Set: 17 crystals of three elements. Quantities: net spin moment per atom, density of states near the Fermi level and degree of spin polarisation near the Fermi level. Source: PW91 calculations in FLEUR. Before these calculations, the geometries were relaxed with PBE. The mean atomic mass is not a calculated result. It follows from the formula.

\begin{tabular}{lrrrrr}
\hline
crystal & structure & net moment per atom (μB) & DOS within 0.2 eV of the Fermi level (states/eV per atom) & mean atomic mass (u) & degree of spin polarisation (\%) \\
\hline
Co5Si3Ge2 & P4/mmm & 0.30 & 0.59 & 52.42 & 26.28 \\
Fe3Co2Ni & P4/mmm & 2.08 & 1.07 & 57.35 & 70.52 \\
AlFeNi2 & P4/mmm & 0.84 & 0.80 & 50.05 & 51.02 \\
Mn3AlC & Pm-3m & 0.77 & 0.75 & 40.76 & 42.29 \\
MnAl2Cu & P4/mmm & 0.54 & 0.41 & 43.11 & 4.40 \\
Co3Ni2Ag & P-3m1 & 1.04 & 1.18 & 67.01 & 71.24 \\
BaVO3 & cubic perovskite & 0.07 & 0.37 & 47.25 & 19.28 \\
Co3Ni2Pd & P-3m1 & 1.10 & 1.18 & 66.77 & 70.60 \\
Mn3SnC & Pm-3m & 0.64 & 0.80 & 59.11 & 36.58 \\
FeNi2Rh & P3m1 & 1.15 & 1.54 & 69.04 & 35.70 \\
InFePd6 & P4/mmm & 0.53 & 0.72 & 101.15 & 15.21 \\
AlCoNi & half-Heusler & 0.37 & 1.56 & 48.20 & 65.56 \\
TaCrN2 & Pmm2 & 0.05 & 0.47 & 65.24 & 12.81 \\
FePdB2 & Amm2 & 0.36 & 0.39 & 45.97 & 13.02 \\
MnFePt6 & P4/mmm & 1.11 & 0.83 & 160.16 & 2.62 \\
Mn3InC & Pm-3m & 1.15 & 1.10 & 58.33 & 45.80 \\
TiFeH2 & Pmma & 0.28 & 0.71 & 26.43 & 12.71 \\
\hline
\end{tabular}

A larger net spin moment per atom usually goes with a higher density of states near the Fermi level in this table. The trend fails for MnFePt6 against AlCoNi. Net spin moment per atom: 1.11 μB and 0.37 μB. Density of states near the Fermi level: 0.83 states/eV per atom and 1.56 states/eV per atom. The density of states near the Fermi level of MnFePt6 is lower despite the larger net spin moment per atom. The same break in the trend appears for MnAl2Cu and TiFeH2. The net spin moment per atom of MnAl2Cu (0.54 μB) is larger than that of TiFeH2 (0.28 μB). Even so, the density of states near the Fermi level of MnAl2Cu (0.41 states/eV per atom) is lower than that of TiFeH2 (0.71 states/eV per atom). Top of the range in net spin moment per atom: Fe3Co2Ni, 2.08 μB. Bottom: TaCrN2, 0.05 μB. Among the 6 crystals that contain nickel, the mean net spin moment per atom is 1.10 μB. Among the others it is 0.53 μB.